Each row is one of 10 single layers, and the columns give its electron affinity, band gap and ionisation energy as calculated with PBE using GPAW. Before these calculations, the structures had been relaxed with a different method, rev-vdW-DF2.

```
crystal,electron affinity (eV),band gap (eV),ionisation energy (eV)
Ge2SeS,3.32,1.3,4.6
VTe2,4.77,0.2,5.0
MoSe2,3.81,1.5,5.3
ZrSe2,5.15,0.3,5.5
TiGeO3,3.83,1.8,5.6
TlAuI4,5.24,0.7,5.9
MnPtS4,5.46,0.6,6.1
MnSnCl6,4.93,1.2,6.1
CoCl2,5.84,0.3,6.1
TiNiCl6,5.58,1.3,6.9
```

There is a clear tendency in the table. Crystals whose electron affinity is larger usually have an ionisation energy that is higher. MnSnCl6 and TlAuI4 break the rule: TlAuI4 has a larger electron affinity (5.24 eV against 4.93 eV) and still a lower ionisation energy (5.9 eV against 6.1 eV).